Here are 13 crystals that contain iron with their density, mean nearest-neighbour distance and maximum zone-centre phonon frequency without LO shift, all calculated with MACE-MPA-0 in MACE 0.3.16. The calculations do not tell us whether every one of these crystals can be made, and some are known only on paper.

| crystal | density (g/cm³) | mean nearest-neighbour distance (Å) | max. phonon at Γ, no LO shift (cm⁻¹) |
|---|---|---|---|
| MnFeB2 (P2_1/m) | 7.05 | 1.946 | 722 |
| FeNi3B4 (Pm) | 7.23 | 1.942 | 700 |
| CaLaTiFeO6 (F-43m) | 5.28 | 2.112 | 663 |
| MnGa2FeF10 (C2/m) | 3.84 | 1.924 | 597 |
| Fe3NiB2 (Fmm2) | 7.65 | 2.146 | 496 |
| Al2Ga3Fe5 (C2/m) | 7.09 | 2.587 | 296 |
| FeCo7Ni8 (Fmmm) | 8.83 | 2.470 | 278 |
| GaFe6Ge2 (P-62m) | 8.06 | 2.464 | 264 |
| FeSe2 (Pnnm) | 7.25 | 2.354 | 239 |
| Fe2NiPt5 (I4/mmm) | 16.47 | 2.728 | 224 |
| FeCo2Pt3 (Pmmm) | 15.32 | 2.668 | 210 |
| Fe3Cu3Sb2 (P-4m2) | 8.78 | 2.678 | 190 |
| InFeAgPd (F-43m) | 9.50 | 2.795 | 161 |

The mean nearest-neighbour distance and the density mostly go together. A larger mean nearest-neighbour distance usually comes with a higher density. Against this tendency, Al2Ga3Fe5 has a larger mean nearest-neighbour distance than Fe3NiB2 (2.587 Å against 2.146 Å) and yet a lower density (7.09 g/cm³ against 7.65 g/cm³).

The density is highest for Fe2NiPt5, at 16.47 g/cm³, and lowest for MnGa2FeF10, at 3.84 g/cm³. Nearly the same mean nearest-neighbour distance, 2.668 Å for FeCo2Pt3 and 2.678 Å for Fe3Cu3Sb2, comes here with clearly different values of density: 15.32 g/cm³ and 8.78 g/cm³.